Calculated Poisson's ratio, mean nearest-neighbour distance and Young's modulus of crystals of space group P-3m1

Listed are 13 crystals of space group P-3m1 with their Poisson's ratio, mean nearest-neighbour distance and Young's modulus, as calculated by PET-MAD-S 1.6 in UPET 0.3.1.

| crystal | Poisson's ratio | mean nearest-neighbour distance (Å) | Young's modulus (GPa) |
|---|---|---|---|
| TiAl5 | 0.38 | 2.7883 | 63.9 |
| Nb4Al2CN | 0.24 | 2.3472 | 280.4 |
| Mg3Pd2 | 0.32 | 2.6900 | 75.7 |
| In2CuAu | 0.42 | 2.6710 | 35.1 |
| SiGe5 | 0.25 | 2.4288 | 99.7 |
| Ge2SnTe2Se | 0.24 | 2.9593 | 71.7 |
| Ba2Ag2BiSb | 0.22 | 3.1122 | 64.0 |
| SrCaCu2P2 | 0.21 | 2.5941 | 119.9 |
| Ti3WN4 | 0.24 | 2.1450 | 449.8 |
| HfTi2N3 | 0.24 | 2.1594 | 368.8 |
| WMoB4 | 0.20 | 1.9378 | 466.4 |
| Nb3Mo3C2N4 | 0.26 | 2.2039 | 402.2 |
| Na5Li | 0.34 | 3.4991 | 8.7 |

The mean nearest-neighbour distance and the Young's modulus tend to move in opposite directions, a larger mean nearest-neighbour distance usually being accompanied by a lower Young's modulus. An exception is seen for Ge2SnTe2Se and In2CuAu: Ge2SnTe2Se has the larger mean nearest-neighbour distance of the two (2.9593 Å against 2.6710 Å), yet its Young's modulus is higher (71.7 GPa against 35.1 GPa). Values of the mean nearest-neighbour distance range from 1.9378 Å for WMoB4 to 3.4991 Å for Na5Li.